Calculations with SCAN, performed in GPAW 26.7.0, provide the minimum direct gaps of the 14 crystals that contain silicon shown below. Structural relaxation preceded the calculations and was carried out with r2SCAN. The mean atomic mass is not a calculated result but follows directly from the chemical formula.

| crystal | structure | minimum direct gap (eV) | mean atomic mass (u) |
|---|---|---|---|
| Si3CO8 | Fmm2 | 6.01 | 18.7 |
| Si3GeO8 | P3m1 | 5.45 | 23.7 |
| TiSi3O8 | Fmm2 | 4.86 | 21.7 |
| AlSiCN | P3m1 | 4.83 | 20.3 |
| ZrSiN2O | Cc | 3.81 | 32.7 |
| LaTaSiGeO8 | I-4m2 | 3.50 | 45.7 |
| GaSiCN | P3m1 | 3.35 | 31.0 |
| Zr2SiSnO8 | Imm2 | 3.08 | 38.1 |
| SiGe3O8 | C2/m | 2.97 | 31.2 |
| InSiCN | P3m1 | 1.85 | 42.2 |
| SiGe | P3m1 | 0.56 | 50.4 |
| Si5Sn | I-4m2 | 0.53 | 43.2 |
| SiSn | wurtzite | 0.40 | 73.4 |
| FeSi | P2_13 | 0.39 | 42.0 |

Values of the minimum direct gap extend from 6.01 eV in the case of Si3CO8 to 0.39 eV in the case of FeSi. In most cases, a crystal with a higher mean atomic mass than another has the smaller minimum direct gap of the two. Compared with SiGe3O8, LaTaSiGeO8 has a higher mean atomic mass (45.7 u versus 31.2 u) but a larger minimum direct gap (3.50 eV versus 2.97 eV), contrary to the general pattern. In the case of SiGe and FeSi, too, the expected relation does not hold. The mean atomic mass of SiGe is higher (50.4 u versus 42.0 u for FeSi), but the minimum direct gap of SiGe is larger (0.56 eV versus 0.39 eV). Averaged over the 7 crystals that contain oxygen, the minimum direct gap is 4.24 eV. The remaining crystals give a mean of 1.70 eV. In the series AlSiCN 4.83 eV, GaSiCN 3.35 eV, InSiCN 1.85 eV, where one element is replaced by the next one down in the same group, the minimum direct gap falls at each step.